The table lists 13 point defects in crystals that contain tantalum together with their distance to the site's neighbours and change in volume per atom, as calculated with r2SCAN in VASP.

| crystal | crystal structure | defect | mean distance to neighbours (Å) | change in volume (%) |
|---|---|---|---|---|
| TaV2 | cubic Laves | Mn-doped, cell of 24 atoms | 2.971 | -0.79 |
| TaAlCo2 | Heusler | Si-doped, cell of 32 atoms | 2.527 | -0.47 |
| Ta2Mo2CN3 | P3m1 | 25% W | 2.211 | -0.01 |
| TaP | I4_1md | 10% Nb | 2.534 | 0.05 |
| TaN | WC type | 12.5% Nb | 2.239 | 0.05 |
| BaTaS3 | P6_3/mmc | 25% Nb | 2.500 | 0.08 |
| Sr3Hf2TaO9 | P4/mmm | N-doped, cell of 30 atoms | 1.993 | 0.25 |
| TiTa2WSi4 | Pmm2 | Nb-doped, cell of 32 atoms | 2.804 | 0.25 |
| Ta2Cu3 | I4/mmm | Zn-doped, cell of 25 atoms | 2.692 | 0.58 |
| TaWSi4 | C2/m | 25% Nb | 2.663 | 1.06 |
| TiTaRu2 | P4/mmm | Zr-doped, cell of 32 atoms | 2.728 | 1.25 |
| K3TaO8 | I-42m | Cs-doped, cell of 24 atoms | 2.894 | 4.68 |
| Ta3Nb2N5 | Amm2 | 20% S | 2.496 | 8.91 |

Knowing the change in volume per atom of a crystal in this table tells us little about its distance to the site's neighbours. Mn-doped TaV2 comes out on top for distance to the site's neighbours with 2.971 Å, while N-doped Sr3Hf2TaO9 sits at the bottom with 1.993 Å. If we take only the 3 crystals that contain nitrogen, their mean distance to the site's neighbours is 2.315 Å, while the rest of the table averages 2.631 Å.